### Calculated surface energy and mean nearest-neighbour distance for films with (100) faces that contain germanium

Listed below are 14 films with (100) faces that contain germanium with their surface energy and mean nearest-neighbour distance. All values were calculated with SevenNet-0 in SevenNet.

<table>
<tr><th>crystal</th><th>crystal structure</th><th>film</th><th>surface energy (J/m²)</th><th>mean nearest-neighbour distance (Å)</th></tr>
<tr><td>ZrNiGe2(100)</td><td>Pmn2_1</td><td>3.9 Å</td><td>1.1</td><td>2.4352</td></tr>
<tr><td>ZnGeO3(100)</td><td>Pnma</td><td>5.1 Å</td><td>0.7</td><td>1.8720</td></tr>
<tr><td>Si2GeC(100)</td><td>Pmn2_1</td><td>5.0 Å</td><td>0.9</td><td>1.9937</td></tr>
<tr><td>Co2SiGe(100)</td><td>P2_1</td><td>13.5 Å</td><td>0.9</td><td>2.3270</td></tr>
<tr><td>Cu2GeTe3(100)</td><td>Imm2</td><td>8.5 Å</td><td>0.2</td><td>2.5663</td></tr>
<tr><td>CaNiGe(100)</td><td>P4/nmm</td><td>10.3 Å</td><td>0.7</td><td>2.5475</td></tr>
<tr><td>CaBe2Ge2(100)</td><td>P4/nmm</td><td>6.1 Å</td><td>0.7</td><td>2.4950</td></tr>
<tr><td>PtIrGe2(100)</td><td>Pmn2_1</td><td>3.7 Å</td><td>0.9</td><td>2.5045</td></tr>
<tr><td>Ag2GeTeS2(100)</td><td>Imm2</td><td>6.2 Å</td><td>0.2</td><td>2.3840</td></tr>
<tr><td>NiPdGe2(100)</td><td>Pmn2_1</td><td>7.0 Å</td><td>0.9</td><td>2.3954</td></tr>
<tr><td>LaCu2Ge2(100)</td><td>I4/mmm</td><td>6.3 Å</td><td>1.0</td><td>2.5637</td></tr>
<tr><td>TiSiGe(100)</td><td>C2/c</td><td>10.6 Å</td><td>1.0</td><td>2.6010</td></tr>
<tr><td>NiPtGe2(100)</td><td>Pmn2_1</td><td>5.5 Å</td><td>1.0</td><td>2.4066</td></tr>
<tr><td>Ag2HgGeSe4(100)</td><td>I-42m</td><td>11.8 Å</td><td>0.3</td><td>2.4836</td></tr>
</table>

When the crystals are compared by mean nearest-neighbour distance and by surface energy, no clear connection between the two is found. Of all crystals listed, TiSiGe(100) has the largest mean nearest-neighbour distance, at 2.6010 Å, and ZnGeO3(100) the smallest, at 1.8720 Å.